Calculations with LDA in VASP 6.6.1 were carried out for 6 crystals of space group Immm. The table gives the resulting volume per atom, static permittivity, electronic permittivity and effective electron mass.

```
crystal,volume per atom (Å³),static relative permittivity,electronic relative permittivity,electron mass (mₑ)
Si3GeO8,8.082,11,3.604,0.46
Mg4ZnO5,9.097,11,3.446,0.35
SiGe3O8,8.818,12,4.022,0.31
SiGeSn2O8,10.139,13,4.212,0.25
Mg4CdO5,9.862,14,3.672,0.34
Zr2GeSnO8,11.560,20,4.769,0.39
```

No crystal in the table exceeds the volume per atom of Zr2GeSnO8, which is 11.560 Å³, and none falls below that of Si3GeO8, which is 8.082 Å³. A larger volume per atom mostly goes together with a higher static permittivity in this table. Not every pair follows the trend, however. Mg4ZnO5 has a larger volume per atom than SiGe3O8, with 9.097 Å³ compared with 8.818 Å³, but its static permittivity of 11 is lower than the 12 of SiGe3O8. Among the crystals in the table, 3 contain silicon. Their mean volume per atom is 9.013 Å³, while that of the rest is 10.173 Å³. LDA usually gives volumes slightly smaller than measured, and therefore densities that are slightly too high.